**A table of work function and density of states near the Fermi level for films that contain gold**

We used CP2K with PBEsol to calculate the work function and density of states near the Fermi level of 11 films that contain gold, and the table summarizes what came out. The crystal structures had been relaxed beforehand with r2SCAN.

| crystal | crystal structure | film | work function (eV) | DOS within 0.2 eV of the Fermi level (states/eV per atom) |
|---|---|---|---|---|
| Nb8Au(101) | I4/mmm | 12.7 Å | 3.730 | 1.032 |
| InAuO2(10-10) | R-3m | 3.8 Å | 5.691 | 0.882 |
| Zr4AgAu(101) | P4/mmm | 12.5 Å | 3.403 | 0.853 |
| AuO(001) | C2/c | 10.2 Å | 5.869 | 0.730 |
| Y5AuTe4(001) | I4/m | 9.1 Å | 3.308 | 0.669 |
| SrAuSi3(100) | I4mm | 4.4 Å | 4.246 | 0.530 |
| AuPd2Te6(10-10) | P-31m | 12.3 Å | 4.790 | 0.529 |
| CuAuSnBi(11-20) | P3m1 | 8.7 Å | 4.504 | 0.439 |
| Ga2Au(111) | antifluorite | 7.0 Å | 4.299 | 0.407 |
| AgAu2(0001) | CdI2 type | 14.1 Å | 5.239 | 0.285 |
| Au4IN(100) | I-4m2 | 14.4 Å | 4.545 | 0.183 |

The work function is largest for AuO(001) (5.869 eV) and smallest for Y5AuTe4(001) (3.308 eV). Within this table, the density of states near the Fermi level and the work function show no clear relation to each other.